We report the electron affinity, minimum direct gap and ionisation energy of 7 films that contain yttrium. The values were obtained from PW91 calculations in SIESTA 5.4.2. The crystal structures had been relaxed beforehand with a different method, PBEsol.

```json
[
  {"crystal": "YNbO4(001)", "crystal structure": "P2/c", "film": "7.9 Å", "electron affinity (eV)": 3.553, "minimum direct gap (eV)": 3.630, "ionisation energy (eV)": 7.1},
  {"crystal": "YAlO3(100)", "crystal structure": "Pnma", "film": "8.0 Å", "electron affinity (eV)": 2.708, "minimum direct gap (eV)": 3.557, "ionisation energy (eV)": 6.3},
  {"crystal": "Ba2YNbO6(110)", "crystal structure": "Fm-3m", "film": "8.9 Å", "electron affinity (eV)": 2.613, "minimum direct gap (eV)": 2.435, "ionisation energy (eV)": 5.0},
  {"crystal": "LaYO3(11-20)", "crystal structure": "P3m1", "film": "3.8 Å", "electron affinity (eV)": 0.866, "minimum direct gap (eV)": 3.602, "ionisation energy (eV)": 4.2},
  {"crystal": "YSc2InN4(100)", "crystal structure": "I-4m2", "film": "6.9 Å", "electron affinity (eV)": 2.606, "minimum direct gap (eV)": 0.885, "ionisation energy (eV)": 3.5},
  {"crystal": "Y2ScGaN4(010)", "crystal structure": "Cm", "film": "8.1 Å", "electron affinity (eV)": 2.502, "minimum direct gap (eV)": 0.699, "ionisation energy (eV)": 3.1},
  {"crystal": "YSc4N5(110)", "crystal structure": "I4/mmm", "film": "4.6 Å", "electron affinity (eV)": 2.485, "minimum direct gap (eV)": 0.275, "ionisation energy (eV)": 2.8}
]
```

The minimum direct gap is largest for YNbO4(001) and smallest for YSc4N5(110). In most cases, the crystals with the higher ionisation energy also have the larger minimum direct gap.

A departure from this pattern appears for YAlO3(100) and LaYO3(11-20). The ionisation energy is higher for YAlO3(100) (6.3 eV) than for LaYO3(11-20) (4.2 eV), yet the minimum direct gap is smaller for YAlO3(100) (3.557 eV) than for LaYO3(11-20) (3.602 eV). For the 4 crystals that contain oxygen, the mean minimum direct gap is 3.306 eV. The remaining crystals average 0.620 eV.